**Electron affinity, ionisation energy and band gap across films with (11-20) faces**

Here we report the electron affinity, ionisation energy and band gap for 10 films with (11-20) faces, all calculated with PBE using SIESTA. All structures use geometries that LDA relaxed beforehand.

```
crystal            crystal structure             film  electron affinity (eV)  ionisation energy (eV)  band gap (eV)
Ga2AsP(11-20)                    R3m            9.7 Å                     4.1                     5.0            0.8
Si3Ge(11-20)                    P3m1  3.8 Å, H-capped                     2.5                     5.6            3.0
InAs(11-20)                 wurtzite            8.5 Å                     3.7                     5.0            1.3
GaAgO2(11-20)                   P3m1            6.2 Å                     5.1                     6.0            0.9
Ge2SnTe2Se(11-20)               P3m1            8.3 Å                     3.9                     4.5            0.6
ZnCdSe2(11-20)                  P3m1            6.1 Å                     3.5                     5.9            2.3
AlGa4As3P2(11-20)                R3m            7.8 Å                     4.0                     5.1            1.1
Li3Sb(11-20)                P6_3/mmc            9.1 Å                     3.1                     3.8            0.7
Ga3As2N(11-20)                  P3m1            7.4 Å                     4.0                     5.0            1.0
MgSnN2(11-20)                    R3m            8.4 Å                     4.5                     4.7            0.2
```

The band gap ranges from 0.2 eV for MgSnN2(11-20) to 3.0 eV for Si3Ge(11-20). In most cases, a crystal whose band gap is larger also has a higher ionisation energy. InAs(11-20) breaks the pattern relative to GaAgO2(11-20). Its band gap is larger (1.3 eV against 0.9 eV), while its ionisation energy is lower (5.0 eV against 6.0 eV). A further exception involves Li3Sb(11-20) and MgSnN2(11-20). Li3Sb(11-20) has the larger band gap (0.7 eV against 0.2 eV), but its ionisation energy is lower (3.8 eV against 4.7 eV).